The table below covers 16 crystals of four elements. The minimum direct gap, volume per atom and formation energy in it were calculated with PBEsol, using VASP. Unlike the other values, the mean atomic mass doesn't come from a calculation. The formula fixes it.

| crystal | structure | mean atomic mass (u) | minimum direct gap (eV) | volume per atom (Å³) | formation energy (eV/atom) |
|---|---|---|---|---|---|
| ZrHfGe2O8 | P422 | 45.25 | 3.715 | 10.2 | −2.6845 |
| MgZrAl4N6 | Cm | 25.62 | 3.469 | 11.5 | −1.4301 |
| Ba2Zr2Ge3O12 | R-3 | 45.63 | 3.350 | 12.1 | −2.5344 |
| Sr2ZnMoO6 | Fm-3m | 43.26 | 2.321 | 12.4 | −2.4520 |
| Mg2Hg2OF6 | Pmmn | 52.71 | 1.941 | 12.8 | −2.3034 |
| CsLiTa2O6 | Fm-3m | 59.77 | 2.041 | 13.0 | −2.5492 |
| SrHf2PbO6 | Amm2 | 74.78 | 3.532 | 13.7 | −3.0799 |
| Rb2LiRhF6 | P-3m1 | 39.48 | 2.209 | 15.2 | −2.4013 |
| BaSc2Si2O8 | P-3 | 31.65 | 4.674 | 16.5 | −3.1870 |
| Zn3Be3Se5S | P3m1 | 54.17 | 2.032 | 19.1 | −0.7197 |
| Ga4SbAsP2 | I-4 | 67.19 | 0.685 | 22.6 | −0.2840 |
| ScAlAsP | Cc | 44.46 | 1.380 | 23.9 | −0.6301 |
| Mg3CdTeS3 | P3m1 | 51.14 | 0.892 | 25.5 | −1.0328 |
| Mg7ZnTe2Se6 | Amm2 | 60.28 | 1.659 | 27.3 | −1.0282 |
| Mg5Te2Se2S | Imm2 | 56.67 | 1.953 | 28.0 | −1.0720 |
| AlHgBiTe4 | I-4 | 135.28 | 0.951 | 34.2 | −0.1665 |

A crystal with a larger volume per atom here usually has a smaller minimum direct gap, though it isn't a strict rule. Against the trend, BaSc2Si2O8 has a larger volume per atom than Sr2ZnMoO6, 16.5 Å³ against 12.4 Å³, and a minimum direct gap that is larger, 4.674 eV against 2.321 eV.